Computed maximum atomic spin moment and work function across films that contain iron

Calculations with LDA, carried out in VASP 6.6.1, give the maximum atomic spin moment and work function of the 17 films that contain iron listed below. Before these calculations, all structures were relaxed with PBE.

```
crystal           crystal structure                     film  max. spin moment of an atom (μB)  work function (eV)
Fe2CoPt(010)                   Immm                    4.3 Å                               2.9                5.37
FeSe(11-20)               NiAs type                    7.7 Å                               2.5                5.28
Fe3Co(010)                     Cmmm                    8.1 Å                               2.7                5.15
FeHSe2(010)                    Pnnm                    5.9 Å                               1.9                5.11
MnFe2CoNi2(001)                P2/m                    6.1 Å                               3.0                5.06
FeB(001)                       Pnma                    6.0 Å                               1.9                5.06
AlFe3(110)                    Fm-3m                    8.1 Å                               2.4                5.00
MnFeTe2(10-10)                P-3m1                   14.4 Å                               3.5                4.88
CrFeTe2(010)                   Imm2                    5.7 Å                               3.7                4.85
Fe3CoPd(0001)                     –   8 Å, Pd at the surface                               2.8                4.80
Fe3CoNi(0001)                     –   8 Å, Ni at the surface                               2.7                4.73
FeGe(001)                     P2_13                    4.7 Å                               2.0                4.72
VFeSb(110)             half-Heusler                    6.1 Å                               0.0                4.61
FeBC(10-10)                  P6_3mc                    9.4 Å                               2.4                4.60
SrFe2BiAs(101)                    –   8 Å, Bi at the surface                               2.1                4.40
Mn2Fe4Ni3(10-10)                  –  10 Å, Mn at the surface                               3.5                4.22
MnFeO2(001)                I4_1/amd                    8.9 Å                               4.1                3.85
```

Within this set, the maximum atomic spin moment and the work function do not follow each other in any clear way. Of all the entries, MnFeO2(001) reaches the largest maximum atomic spin moment and VFeSb(110) the smallest maximum atomic spin moment, at 4.1 μB and 0.0 μB respectively.